## Calculated Fermi velocity, net spin moment per atom and degree of spin polarisation near the Fermi level for crystals of two elements

In the following table, 8 crystals of two elements are compared by their Fermi velocity, net spin moment per atom and degree of spin polarisation near the Fermi level. These values come from calculations with LDA in GPAW. For the relaxation of the crystal structures, PBE was used, a different method from the one behind these values. The mean atomic mass does not come from the calculations, since it is fixed by the chemical formula.

```
crystal            mean atomic mass (u)  mean Fermi velocity (×10⁵ m/s)  net moment per atom (μB)  degree of spin polarisation (%)
CoRu (Cmmm)                          80                           3.004                     1.055                               25
CoCu (WC type)                       61                           2.935                     0.777                               69
Co3Rh (Cmmm)                         70                           2.670                     1.367                               47
CoCu (R-3m)                          61                           3.253                     0.773                               65
Co2Pd (CdI2 type)                    75                           3.592                     1.250                               61
NiPt (I4_1/amd)                     127                           2.370                     0.491                               45
CoPd (P3m1)                          83                           3.329                     1.048                               58
CoCu (P3m1)                          61                           4.166                     0.805                               45
```

The largest net spin moment per atom is found for Co3Rh and the smallest for NiPt, with values of 1.367 μB and 0.491 μB. Comparing the Fermi velocity with the net spin moment per atom does not show a clear pattern in this table. The 3 crystals that contain copper have a mean net spin moment per atom of 0.785 μB, while the others have a mean net spin moment per atom of 1.042 μB.